**Crystals that contain caesium: formation energy, bulk modulus and density**

The table lists formation energy, bulk modulus and density for 11 crystals that contain caesium, calculated with PET-OMat-S in UPET 0.3.1. The mass column is derived from the formula alone.

| crystal | formation energy (eV/atom) | bulk modulus (GPa) | density (g/cm³) | mean atomic mass (u) |
|---|---|---|---|---|
| Cs2CuPbBr6 (Fm-3m) | -1.23 | 24 | 4.857 | 102 |
| CsKBa4As2Br4 (Imm2) | -1.65 | 20 | 3.997 | 99 |
| CsRb3Au7Sn2 (R3m) | -0.38 | 33 | 7.972 | 154 |
| CsSnI2Cl (Pmmm) | -1.22 | 15 | 4.075 | 108 |
| CsLiBr2 (P4/nmm) | -1.79 | 14 | 3.586 | 75 |
| CsLiBrCl (P4/nmm) | -1.91 | 15 | 3.271 | 64 |
| CsKNaAlH6 (F-43m) | -0.25 | 26 | 2.542 | 23 |
| CsGeI2Cl (Pmmm) | -1.09 | 18 | 4.186 | 99 |
| Cs3As2I9 (P-3m1) | -0.95 | 6 | 4.347 | 121 |
| CsKCr4As4 (C2/m) | -0.18 | 48 | 5.316 | 68 |
| Cs3RbAu7Sn2 (R3m) | -0.39 | 32 | 8.195 | 162 |

CsKCr4As4 has the highest bulk modulus, 48 GPa. Cs3As2I9 has the lowest, 6 GPa. Crystals with a higher bulk modulus mostly have a higher formation energy as well.

Compare CsKBa4As2Br4 and Cs3As2I9: bulk modulus is 20 GPa and 6 GPa, formation energy is -1.65 eV/atom and -0.95 eV/atom. So CsKBa4As2Br4 has the higher bulk modulus but the lower formation energy. Cs2CuPbBr6 is also an exception: it has the higher bulk modulus (24 GPa against 18 GPa for CsGeI2Cl), yet its formation energy is lower, at -1.23 eV/atom against -1.09 eV/atom. Averaged over the 3 crystals that contain iodine, bulk modulus is 13 GPa. Over the remaining crystals it is 26 GPa. Calculations like these say nothing about synthesis. Some of the crystals listed exist only on paper.